### Computed data for indium vacancies: maximum shift of a host atom, outward shift of the neighbours and maximum gap near the Fermi level

Listed below are the maximum shift of a host atom, outward shift of the neighbours and maximum gap near the Fermi level of 13 indium vacancies. All values were calculated with LDA in VASP.

| crystal | crystal structure | defect | max. shift of a host atom (Å) | mean outward shift of neighbours (Å) | max. gap near the Fermi level (eV) |
|---|---|---|---|---|---|
| Al2In3AsP4 | R3m | In vacancy (next to 1 As and 3 P), cell of 29 atoms | 0.590 | -0.4 | 0.731 |
| InAlSb2 | P-4m2 | In vacancy, cell of 31 atoms | 0.466 | -0.4 | 0.302 |
| In3AsP2 | P3m1 | In vacancy (next to 3 As and 1 P), cell of 23 atoms | 0.380 | -0.4 | 0.240 |
| AlGaInAs3 | Pmm2 | In vacancy (site 1 of 2), cell of 23 atoms | 0.373 | -0.3 | 0.296 |
| GaInP2 | P3m1 | In vacancy (site 1 of 2), cell of 31 atoms | 0.346 | -0.3 | 0.512 |
| GaIn2AsP2 | P3m1 | In vacancy (next to 4 P), cell of 23 atoms | 0.325 | -0.3 | 0.305 |
| AlIn6P7 | I-4m2 | In vacancy (site 2 of 3), cell of 27 atoms | 0.320 | -0.3 | 0.682 |
| ZnIn2S4 | spinel | In vacancy, cell of 27 atoms | 0.256 | -0.1 | 1.126 |
| Al2In2As3P | R3m | In vacancy (next to 1 As and 3 P), cell of 31 atoms | 0.253 | -0.2 | 0.766 |
| GaInO3 | R3c | In vacancy, cell of 39 atoms | 0.232 | 0.1 | 1.909 |
| AlIn3O6 | R3 | In vacancy (site 3 of 3), cell of 39 atoms | 0.185 | 0.2 | 1.971 |
| ScAlInN3 | P3m1 | In vacancy, cell of 23 atoms | 0.112 | 0.1 | 1.698 |
| Al3InN4 | Pm-3m | In vacancy, cell of 31 atoms | 0.101 | 0.0 | 2.321 |

- Crystals with a larger outward shift of the neighbours tend to have a larger maximum gap near the Fermi level.
- One exception is the In vacancy in AlGaInAs3, whose outward shift of the neighbours (-0.3 Å) is larger than that of the In vacancy in Al2In3AsP4 (-0.4 Å) while its maximum gap near the Fermi level (0.296 eV) is smaller than that of the In vacancy in Al2In3AsP4 (0.731 eV).
- For the 5 crystals that contain arsenic, the mean maximum gap near the Fermi level is 0.468 eV, compared with 1.315 eV for the rest.